Formation energy and elastic constant C33 in a set of crystals that contain molybdenum

Below are the formation energy and elastic constant C33 of 9 crystals that contain molybdenum. They were calculated with MACE-MPA-0. The program was MACE 0.3.16.

| crystal | formation energy (eV/atom) | C33 (GPa) |
|---|---|---|
| Mo5Ge6Pb (P3m1) | 0.319 | 132 |
| MoSi4C5 (P3m1) | -0.109 | 411 |
| TiTaCo9Mo (P4mm) | -0.176 | 310 |
| NiPd2MoGe2 (P-4m2) | -0.228 | 229 |
| MoB2 (I4_1/amd) | -0.306 | 571 |
| Ta2Mo2CN (I-4m2) | -0.392 | 194 |
| TiCrMoN3 (P3m1) | -0.822 | 273 |
| TiMoN (I-4m2) | -0.856 | 174 |
| ZrMoN2 (R-3m) | -0.900 | 273 |

In this table, the formation energy and the elastic constant C33 show no clear relation. The highest elastic constant C33 belongs to MoB2. The lowest elastic constant C33 belongs to Mo5Ge6Pb.